The minimum optical phonon frequency, maximum zone-centre phonon frequency without LO shift and mean nearest-neighbour distance below are computed values. We got them with r2SCAN in VASP, for 12 crystals of space group P-4m2.

| crystal | min. optical phonon at Γ (cm⁻¹) | max. phonon at Γ, no LO shift (cm⁻¹) | mean nearest-neighbour distance (Å) |
|---|---|---|---|
| HfSiC2 | 227 | 772.4 | 1.9961 |
| Ga2PN | 128 | 505.4 | 2.1055 |
| Ga2AsN | 119 | 469.1 | 2.1405 |
| Si7C | 126 | 589.7 | 2.2171 |
| Ga4AsP3 | 91 | 382.2 | 2.3754 |
| AlInAs2 | 77 | 351.9 | 2.5136 |
| Ge3Pb | 45 | 243.9 | 2.5598 |
| GaIn5As6 | 41 | 247.6 | 2.6037 |
| Hg2SeS | 14 | 223.7 | 2.6058 |
| HgCdSe2 | 24 | 177.7 | 2.6642 |
| Al2GaIn3Sb6 | 34 | 319.7 | 2.7231 |
| AlGaBi2 | 29 | 291.8 | 2.7536 |

- Which crystal has the largest mean nearest-neighbour distance? That's AlGaBi2, at 2.7536 Å. The smallest belongs to HfSiC2, at 1.9961 Å.
- Put the minimum optical phonon frequency next to the mean nearest-neighbour distance. Mostly, when one goes up, the other goes down.
- Here's an exception. The minimum optical phonon frequency of Al2GaIn3Sb6, 34 cm⁻¹, is higher than the 14 cm⁻¹ of Hg2SeS. Even so, the mean nearest-neighbour distance of Al2GaIn3Sb6 is larger: 2.7231 Å, where Hg2SeS has 2.6058 Å.